## Calculated longitudinal speed of sound, volume per atom and shear modulus for crystals of space group P4/mmm

The values of longitudinal speed of sound, volume per atom and shear modulus below were calculated, not measured. They cover 9 crystals of space group P4/mmm and were obtained with SevenNet-0 in SevenNet 0.13.0. Calculations of this kind do not show whether all of these crystals can be made. Some exist only on paper.

| crystal | longitudinal speed of sound (km/s) | volume per atom (Å³) | shear modulus (GPa) |
|---|---|---|---|
| TaNbW2 | 4.5 | 17.08 | 44 |
| Fe5Ni2Pt3 | 4.7 | 12.87 | 61 |
| CsLaPb2O6 | 4.7 | 16.15 | 55 |
| K2ZnCdF6 | 4.9 | 16.12 | 24 |
| TaRhRu2 | 4.9 | 14.87 | 40 |
| ZnCuO2 | 5.7 | 9.85 | 21 |
| BaSrNb2O6 | 6.6 | 14.01 | 70 |
| Sc3InN4 | 7.9 | 11.82 | 105 |
| K2NbVO6 | 8.5 | 12.49 | 100 |

TaNbW2 has the largest volume per atom in the table, at 17.08 Å³. ZnCuO2 has the smallest, at 9.85 Å³. As a tendency, a larger volume per atom goes with a lower longitudinal speed of sound. One exception involves K2ZnCdF6 and Fe5Ni2Pt3. Of the two, K2ZnCdF6 has the larger volume per atom, 16.12 Å³ to 12.87 Å³. Its longitudinal speed of sound, at 4.9 km/s, is higher than the 4.7 km/s of Fe5Ni2Pt3. K2NbVO6 likewise runs against the tendency when compared with ZnCuO2. The volume per atom of K2NbVO6 is 12.49 Å³, which is larger than the 9.85 Å³ of ZnCuO2. Its longitudinal speed of sound, however, is 8.5 km/s and thus higher than 5.7 km/s.